# A table of crystals of space group R3m and their band gap and volume per atom

Here are 8 crystals of space group R3m with their band gap and volume per atom. None of these numbers were measured. They come from PBE calculations run in VASP. Band gaps calculated with PBE are usually smaller than measured ones.

| crystal | band gap (eV) | volume per atom (Å³) |
|---|---|---|
| CsI | 3.9 | 60.56 |
| HfSiO4 | 3.4 | 16.87 |
| CeO2 | 1.9 | 13.60 |
| ZnCd3Se3S | 0.7 | 27.24 |
| TlSi2 | 0.0 | 24.51 |
| Ge2S | 0.0 | 19.60 |
| WH3Cl4 | 0.0 | 24.48 |
| TiMoSi6 | 0.0 | 14.91 |

There is no obvious pattern between the band gap and the volume per atom in these data.